Each row is one of 17 crystals of the CdI2 type. The columns give lattice parameter c and volume per atom. Every value was calculated with PET-OMat-S, using UPET 0.3.1.

```
crystal  c (Å)  volume per atom (Å³)
Co2Cu    6.182                  11.2
Ti2O     4.790                  12.3
VCr2     5.733                  12.5
Co2Pd    6.298                  12.6
Ni2Pt    6.232                  12.7
CoIr2    6.404                  13.5
Ir2Ru    6.675                  14.3
Nb2C     5.016                  14.3
PtRu2    6.713                  14.4
CoGe2    5.527                  15.0
TiW2     2.800                  16.1
NbW2     2.789                  16.8
Al2Ga    7.006                  17.1
Ta2W     2.862                  17.5
Nb2Si    5.580                  17.8
CdSi2    4.983                  20.4
VTe2     7.316                  27.4
```

No crystal here exceeds VTe2 in volume per atom, at 27.4 Å³. None falls below Co2Cu, at 11.2 Å³. There is no clear pattern between the lattice parameter c and the volume per atom in this data.